Sheets that contain sulfur: electron affinity, ionisation energy and layer spacing

The table below lists 12 sheets that contain sulfur with their electron affinity, ionisation energy and layer spacing, all calculated with r2SCAN+D3(BJ) in VASP.

```
crystal                     form  electron affinity (eV)  ionisation energy (eV)  layer spacing (Å)
WMoSe2S2                3 layers                    4.12                    5.27               6.42
MoS2                    4 layers                    4.34                    5.48               6.17
WS2                     3 layers                    3.96                    5.34               6.21
ZrSnS4                  2 layers                    6.33                    6.91               5.93
MoSeS                   3 layers                    4.13                    5.33               6.29
HfS3                    3 layers                    4.75                    6.20               8.88
PtSnS4                  2 layers                    5.06                    6.32               5.69
GaS       turned 180°, S over Ga                    3.75                    6.16               7.80
Bi2Te2S     parallel, Te over Te                    4.45                    5.51              11.05
Bi2S3         parallel, S over S                    5.20                    6.52              10.21
SiS2                    2 layers                    3.84                    5.85               5.55
InS                     2 layers                    4.49                    6.35               8.19
```

Crystals with a higher ionisation energy tend to have a larger electron affinity as well, though not in every case. For GaS against MoSeS it works the other way: the higher ionisation energy belongs to GaS (6.16 eV against 5.33 eV), but the electron affinity of GaS is smaller (3.75 eV against 4.13 eV).